# Density of states near the Fermi level, mean nearest-neighbour distance, formation energy and density in crystals that contain niobium

The table lists the density of states near the Fermi level, mean nearest-neighbour distance, formation energy and density of 12 crystals that contain niobium, all calculated with r2SCAN in GPAW.

| crystal | structure | DOS within 0.2 eV of the Fermi level (states/eV per atom) | mean nearest-neighbour distance (Å) | formation energy (eV/atom) | density (g/cm³) |
|---|---|---|---|---|---|
| KLaNb2O6 | I-42m | 0.282 | 2.1527 | -2.991 | 5.9 |
| NbMoSiC | R3m | 0.829 | 2.2711 | -0.252 | 7.0 |
| NbN | wurtzite | 0.253 | 1.9653 | -0.930 | 6.8 |
| NbMo3 | R-3m | 0.469 | 2.7578 | -0.078 | 9.8 |
| Nb2WCN2 | Pm | 0.172 | 2.0788 | -0.783 | 10.0 |
| Nb3Al | Pm-3n | 1.480 | 2.6684 | -0.228 | 7.3 |
| TaNbW2C4 | P2/m | 0.390 | 2.1954 | -0.256 | 13.3 |
| TiNbSiC | R3m | 0.591 | 2.2866 | -0.633 | 5.5 |
| TiNbN2 | P4/mmm | 0.466 | 2.1597 | -1.521 | 6.9 |
| ZrNbSiC | R3m | 0.717 | 2.3590 | -0.621 | 6.2 |
| NbMo | Cmmm | 0.611 | 2.7695 | -0.085 | 9.4 |
| ZrNbRe2 | C2/m | 0.522 | 2.7715 | -0.124 | 13.8 |

On the whole, the crystals with the larger mean nearest-neighbour distance also have the higher density of states near the Fermi level. The tendency fails for NbMo3 against NbMoSiC: the mean nearest-neighbour distance of NbMo3 is larger (2.7578 Å versus 2.2711 Å), and still its density of states near the Fermi level is lower (0.469 states/eV per atom versus 0.829 states/eV per atom). Nb3Al has the highest density of states near the Fermi level in the table, 1.480 states/eV per atom, and Nb2WCN2 has the lowest density of states near the Fermi level, 0.172 states/eV per atom.